The minimum optical phonon frequency and Poisson's ratio of 13 crystals of three elements, calculated at the MACE-MPA-0+D3(BJ) level with MACE 0.3.16, are listed in the table. Unlike the other quantities, the mean atomic mass is fixed by the chemical formula and requires no calculation.

```
crystal    structure  min. optical phonon at Γ (cm⁻¹)  mean atomic mass (u)  Poisson's ratio
Sn3Se4S2          Cm                             49.6                  81.8            0.243
Ga2GeS         I-42d                             45.4                  61.0            0.337
Sc5InN6         C2/m                            130.1                  35.3            0.205
Al2Ge4O11        P-1                             59.3                  30.6            0.241
ZrSn3Se8       P-3m1                             14.8                  89.9            0.224
ZrHfCl8           P2                             39.4                  55.3            0.271
TaNbP2          Imm2                            131.5                  84.0            0.280
TaNb3N4         Pmm2                             98.0                  64.5            0.310
AlGaS3           R32                             85.4                  38.6            0.337
ScInO3           R32                            152.4                  41.6            0.316
Sb4Te3Se3        P-1                             41.6                 110.7            0.305
SnSiO4         F-43m                           -138.8                  35.1            0.389
Sb2Te2S          R3m                             59.6                 106.2            0.321
```

The upper end of the minimum optical phonon frequency range is occupied by ScInO3 (152.4 cm⁻¹) and the lower end by SnSiO4 (-138.8 cm⁻¹). For the crystals considered here, mean atomic mass and minimum optical phonon frequency vary largely independently of each other. A negative frequency in the table is to be read as an imaginary one, and it signifies that the structure is unstable in this form.